### Crystals that contain yttrium: volume per atom, density of states near the Fermi level and Fermi velocity

Using VASP with r2SCAN+rVV10, we calculated the volume per atom, density of states near the Fermi level and Fermi velocity of 10 crystals that contain yttrium. The results are tabulated here.

```
crystal               volume per atom (Å³)  DOS within 0.2 eV of the Fermi level (states/eV per atom)  mean Fermi velocity (×10⁵ m/s)
Y2Si (R-3m)                         29.824                                                       0.84                           2.830
YPb3 (Cu3Au type)                   28.328                                                       0.55                           6.930
YCl (R-3m)                          27.952                                                       1.71                           0.963
YIn (CsCl type)                     26.129                                                       0.46                           4.807
YPdSn (half-Heusler)                23.889                                                       1.01                           3.195
YAg (CsCl type)                     23.566                                                       0.59                           6.061
Y2C (R-3m)                          22.949                                                       0.75                           2.260
YCd3 (Fm-3m)                        22.302                                                       0.30                           9.107
YAu2 (I4/mmm)                       20.622                                                       0.34                           6.909
YPd3 (Cu3Au type)                   17.038                                                       0.47                           4.695
```

Densities of states near the Fermi level range from 0.30 states/eV per atom for YCd3 to 1.71 states/eV per atom for YCl. The data show a tendency for Fermi velocity to be lower where density of states near the Fermi level is higher. Compared with YIn, YPb3 has a higher density of states near the Fermi level (0.55 states/eV per atom versus 0.46 states/eV per atom) and yet a higher Fermi velocity (6.930 ×10⁵ m/s versus 4.807 ×10⁵ m/s).